**Computed density of states near the Fermi level, net spin moment per atom and degree of spin polarisation near the Fermi level of crystals that contain nickel**

Listed below are 13 crystals that contain nickel together with their density of states near the Fermi level, net spin moment per atom and degree of spin polarisation near the Fermi level. The values come from PBE calculations performed in FLEUR MaX-R8.1. The geometries were taken from an earlier relaxation performed with PBEsol. It should be kept in mind that these calculations do not establish whether each crystal can be made. Some of the crystals exist only on paper.

```
crystal,structure,DOS within 0.2 eV of the Fermi level (states/eV per atom),net moment per atom (μB),degree of spin polarisation (%)
MnCo2NiB2,Cm,1.0,0.576,23.5
MnFeNi5Pd,Pmm2,0.7,1.215,35.8
Fe3Ni3Pt2,P4mm,0.8,1.371,44.2
NiPt,Imm2,1.5,0.484,47.6
CoNi2Rh,C2/m,1.2,0.949,48.1
Co4NiCu2Ru,P2/m,1.2,0.935,50.9
AlFeCoNi,P4mm,0.8,1.099,57.1
CoNi2Rh,Heusler,1.7,0.929,57.7
Co3Ni3Pt,R3m,1.2,1.022,72.8
Ni2Pt,P-3m1,1.5,0.566,75.0
SmNi2Si3,P6/mmm,1.6,0.945,78.1
Ni2Pd,C2/c,1.6,0.562,79.5
VNiSi,half-Heusler,1.3,0.291,79.7
```

The highest degree of spin polarisation near the Fermi level in the table belongs to VNiSi (79.7 %), and the lowest to MnCo2NiB2 (23.5 %). Crystals with a higher density of states near the Fermi level tend to have a higher degree of spin polarisation near the Fermi level as well, although the trend is not without exceptions. One departure concerns CoNi2Rh (Heusler) and VNiSi. The density of states near the Fermi level is 1.7 states/eV per atom for CoNi2Rh (Heusler) and 1.3 states/eV per atom for VNiSi, while the degree of spin polarisation near the Fermi level is 57.7 % and 79.7 % respectively, so the degree of spin polarisation near the Fermi level of CoNi2Rh (Heusler) is lower despite the higher density of states near the Fermi level. A second departure is seen for NiPt relative to Co3Ni3Pt: the density of states near the Fermi level of NiPt is higher, 1.5 states/eV per atom versus 1.2 states/eV per atom, whereas its degree of spin polarisation near the Fermi level is lower, 47.6 % versus 72.8 %.